**Computed mean nearest-neighbour distance, formation energy and density for crystals of space group Cmmm**

For this table we took 10 crystals of space group Cmmm and ran PET-OMat-S calculations in UPET to get their mean nearest-neighbour distance, formation energy and density. Unlike the other columns, the mean atomic mass needed no calculation, since the formula fixed it.

| crystal | mean atomic mass (u) | mean nearest-neighbour distance (Å) | formation energy (eV/atom) | density (g/cm³) |
|---|---|---|---|---|
| VW3 | 150.62 | 2.677 | −0.05 | 16.1 |
| NbW2 | 153.53 | 2.764 | −0.03 | 15.2 |
| YNiPb3 | 153.84 | 2.743 | −0.10 | 9.6 |
| MoSiGe | 65.55 | 2.645 | −0.27 | 7.5 |
| Al3NiRu2 | 56.96 | 2.541 | −0.71 | 7.2 |
| V3Ga | 55.64 | 2.597 | −0.08 | 6.7 |
| MgCd3S4 | 61.22 | 2.699 | −0.73 | 5.0 |
| RuSnS4 | 58.00 | 2.400 | −0.15 | 4.6 |
| Al3Cu | 36.12 | 2.751 | −0.05 | 4.0 |
| MgAl3 | 26.31 | 2.904 | 0.02 | 2.5 |

For mean nearest-neighbour distance, the range ran from 2.400 Å for RuSnS4 up to 2.904 Å for MgAl3. We saw formation energy follow mean nearest-neighbour distance in the main, so that a larger mean nearest-neighbour distance usually went with a higher formation energy. Take MgCd3S4 and V3Ga. MgCd3S4 had a larger mean nearest-neighbour distance (2.699 Å vs. 2.597 Å) but a lower formation energy (−0.73 eV/atom vs. −0.08 eV/atom), which went against the trend. YNiPb3 and VW3 broke the pattern too: YNiPb3 had the larger mean nearest-neighbour distance, 2.743 Å against 2.677 Å, yet its formation energy was lower, −0.10 eV/atom against −0.05 eV/atom.